Using VASP with r2SCAN, we computed the density of states near the Fermi level and Fermi velocity of 7 crystals of space group P-3m1 that contain tellurium. The table gives the values. The structures used here had been relaxed beforehand with PBE. We did not compute the mean atomic mass. It was obtained from the chemical formula.

| crystal | DOS within 0.2 eV of the Fermi level (states/eV per atom) | mean atomic mass (u) | mean Fermi velocity (×10⁵ m/s) |
|---|---|---|---|
| MnCoTe2 | 0.259 | 92.27 | 7.1 |
| MnCuTe2 | 0.328 | 93.42 | 6.3 |
| CrAuTe2 | 0.342 | 126.04 | 5.4 |
| ScNbTe2 | 0.442 | 98.27 | 2.8 |
| InTe2 | 0.550 | 123.34 | 7.6 |
| NiPtTe2 | 0.623 | 127.24 | 5.3 |
| NbBiTe2 | 0.904 | 139.27 | 3.4 |

The density of states near the Fermi level ranged from 0.259 states/eV per atom for MnCoTe2 to 0.904 states/eV per atom for NbBiTe2. In most cases, the crystals with the higher mean atomic mass also showed the higher density of states near the Fermi level. CrAuTe2 and ScNbTe2 went against the tendency. The mean atomic mass was higher for CrAuTe2 (126.04 u) than for ScNbTe2 (98.27 u), while the density of states near the Fermi level of CrAuTe2 (0.342 states/eV per atom) was lower than that of ScNbTe2 (0.442 states/eV per atom). A similar mean atomic mass did not mean a similar density of states near the Fermi level: CrAuTe2 had 126.04 u and 0.342 states/eV per atom, NiPtTe2 had 127.24 u and 0.623 states/eV per atom.